Comparing mean nearest-neighbour distance and minimum optical phonon frequency in crystals of two elements

What the table holds is the mean nearest-neighbour distance and minimum optical phonon frequency of 9 crystals of two elements, and every value comes from a vdW-DF2 calculation run in SIESTA.

```
crystal     structure  mean nearest-neighbour distance (Å)  min. optical phonon at Γ (cm⁻¹)
SiO2           P6_222                                1.643                              -68
InF3        ReO3 type                                2.130                               88
YF3         ReO3 type                                2.211                              110
Li3Zn           Fm-3m                                2.744                              143
ScF3        ReO3 type                                2.051                              143
Li3Au           Fm-3m                                2.742                              156
Li3Ag           Fm-3m                                2.793                              167
Li3Cd           Fm-3m                                2.861                              174
Mg2Si    antifluorite                                2.790                              259
```

Nothing in the table has a minimum optical phonon frequency above that of Mg2Si, 259 cm⁻¹, or below that of SiO2, -68 cm⁻¹. As a rough rule in this table, a larger mean nearest-neighbour distance goes along with a higher minimum optical phonon frequency, with some exceptions. Not every pair fits. With 2.211 Å, YF3 has a larger mean nearest-neighbour distance than ScF3 (2.051 Å), and still its minimum optical phonon frequency of 110 cm⁻¹ is lower than that of ScF3, 143 cm⁻¹.

Here's how to read the minus signs in the frequency column: each one marks an imaginary phonon frequency. Where those show up, the structure isn't stable in the form we computed.